**Crystals that contain gallium: formation energy, net spin moment per atom outside the frozen 4f shells and volume per atom**

We calculated the formation energy, net spin moment per atom outside the frozen 4f shells and volume per atom of 10 crystals that contain gallium with PBE, using VASP, and collected the results in the table. The mean atomic mass column needs no calculation of the crystal. The formula fixes it.

```
crystal     structure  formation energy (eV/atom)  mean atomic mass (u)  net moment per atom, without frozen 4f (μB)  volume per atom (Å³)
Nd3GaCoSe7       P6_3                       -1.58                 92.85                                        0.083                 24.79
HoGa3Fe        P4/mmm                       -0.41                 85.99                                        0.065                 16.97
Nd4Ga18Ni      I4/mmm                       -0.42                 82.20                                        0.000                 19.81
DyGa2Co3       P6/mmm                       -0.37                 79.79                                        0.172                 14.84
ErGa6Co6         Immm                       -0.33                 72.25                                        0.223                 13.63
HoGa6Co6         Immm                       -0.33                 72.07                                        0.225                 13.66
PrGa8Fe4       I4/mmm                       -0.27                 70.93                                        0.497                 15.23
TmV6GaGe5       P-6m2                       -0.41                 69.80                                        0.000                 15.59
Sm3GaCoS7        P6_3                       -1.76                 67.01                                        0.083                 21.14
NdV16Ga12         R3m                       -0.04                 61.93                                        0.193                 14.93
```

In most cases a crystal with a larger net spin moment per atom outside the frozen 4f shells than another also has a higher formation energy. An exception is Sm3GaCoS7: its net spin moment per atom outside the frozen 4f shells is larger than that of TmV6GaGe5 (0.083 μB against 0.000 μB), yet its formation energy is lower (-1.76 eV/atom against -0.41 eV/atom). HoGa6Co6 is another exception: its net spin moment per atom outside the frozen 4f shells is larger than that of NdV16Ga12 (0.225 μB against 0.193 μB), yet its formation energy is lower (-0.33 eV/atom against -0.04 eV/atom).